Computed maximum atomic spin moment and gap between filled and empty levels for point defects in crystals that contain zirconium

The table below lists the calculated maximum atomic spin moment and gap between filled and empty levels of 10 point defects in crystals that contain zirconium. All values were obtained with r2SCAN in VASP. All structures had previously been relaxed with PBEsol, a different method from the one used for the properties.

| crystal | crystal structure | defect | max. spin moment of an atom (μB) | gap between filled and empty levels (eV) |
|---|---|---|---|---|
| ZrHfTi2O8 | P2 | Ti vacancy (site 2 of 2), cell of 23 atoms | 0.6 | 0.00 |
| Mg2ZrO4 | Imma | Zr vacancy, cell of 27 atoms | 0.7 | 0.00 |
| ZrHfS4 | P2_1/m | In-doped, cell of 24 atoms | 0.3 | 0.00 |
| ZrTiPb2O6 | Amm2 | 16.7% N | 0.6 | 0.00 |
| SrZrPd2Sb2 | R3m | Zr-on-Sb antisite (3-fold site), cell of 24 atoms | 0.2 | 0.00 |
| ZrHfGe2O8 | I-4m2 | Sb-doped, cell of 36 atoms | 0.2 | 0.04 |
| ZrTi3O8 | Cm | Ti vacancy (site 3 of 3), cell of 35 atoms | 0.6 | 0.10 |
| Zr3HfO8 | P-4m2 | 12.5% N | 0.6 | 0.78 |
| ZrTiO4 | Pmc2_1 | Ti vacancy, cell of 23 atoms | 0.9 | 0.97 |
| ZrHfO4 | P2_1/m | 12.5% N | 0.5 | 1.02 |

No clear connection between the gap between filled and empty levels and the maximum atomic spin moment emerges from these values.